This table covers 10 crystals of four elements. Their net spin moment per atom, volume per atom and density were obtained from calculations with PBE in VASP. The mean atomic mass is not a calculated result but follows directly from the chemical formula.

| crystal | structure | mean atomic mass (u) | net moment per atom (μB) | volume per atom (Å³) | density (g/cm³) |
|---|---|---|---|---|---|
| LaGdTeO2 | P3m1 | 91.15 | 1.4 | 21.3 | 7.09 |
| Fe2Ni3Pd2Pt | Pmm2 | 86.96 | 1.1 | 13.0 | 11.09 |
| Mn2Ni6Pd3Pt | Pmm2 | 81.36 | 1.0 | 12.9 | 10.44 |
| MnGe3Se2S2 | Imm2 | 61.86 | 0.6 | 20.8 | 4.94 |
| Ba2CrCuF8 | Fmmm | 45.18 | 0.4 | 17.4 | 4.31 |
| Ca2NbVO6 | P4/mmm | 32.00 | 0.2 | 12.2 | 4.35 |
| Al3CoNiIr | P3m1 | 65.13 | 0.2 | 12.7 | 8.55 |
| NaYVO4 | I4mm | 32.40 | 0.1 | 11.8 | 4.57 |
| NaMn2InTe4 | I-42m | 94.76 | 0.0 | 34.7 | 4.53 |
| ZrFe2PbO6 | R3 | 50.61 | 0.0 | 12.3 | 6.84 |

In most pairs of crystals, the one whose mean atomic mass is higher also has the larger volume per atom. Take Al3CoNiIr and Ba2CrCuF8. The mean atomic mass of Al3CoNiIr is higher, 65.13 u against 45.18 u, but its volume per atom, 12.7 Å³, is smaller than that of Ba2CrCuF8, 17.4 Å³. A mean volume per atom of 22.8 Å³ applies to the 3 crystals that contain manganese, while the rest average 14.4 Å³. The volume per atom is largest for NaMn2InTe4, with 34.7 Å³, and smallest for NaYVO4, with 11.8 Å³. The results say nothing about whether all of these crystals can be produced, and some are purely hypothetical.